## The band gap and effective electron mass of crystals that contain oxygen

What follows is a table of 8 crystals that contain oxygen together with their band gap and effective electron mass. The values are not measured but calculated, using LDA as implemented in GPAW. Before these calculations were made, the structures had been relaxed with a different method, r2SCAN. Unlike the other columns, the mean atomic mass requires no calculation of this kind, since it is fixed by the formula alone.

| crystal | structure | band gap (eV) | mean atomic mass (u) | electron mass (mₑ) |
|---|---|---|---|---|
| HfO2 | Pbcn | 4.536 | 70.16 | 1.0 |
| MgPb2TeO6 | Fm-3m | 2.469 | 66.23 | 0.5 |
| Sr2HfPbO6 | P4/mmm | 0.754 | 65.69 | 0.2 |
| ZrTiPb2O6 | P4/mmm | 2.156 | 64.95 | 0.3 |
| TaNb2VO10 | Pm | 0.950 | 41.26 | 1.1 |
| SnSiO4 | F-43m | 2.862 | 35.13 | 0.5 |
| Si3GeO8 | P3m1 | 4.710 | 23.74 | 0.6 |
| TiSiO4 | I4_1md | 1.484 | 23.32 | 1.8 |

If one sets the band gap against the effective electron mass, no consistent pattern emerges for these crystals. Among these crystals the band gap is largest for Si3GeO8, at 4.710 eV, and smallest for Sr2HfPbO6, at 0.754 eV.

As is usual for LDA, the band gaps obtained here are likely to be smaller than measured ones.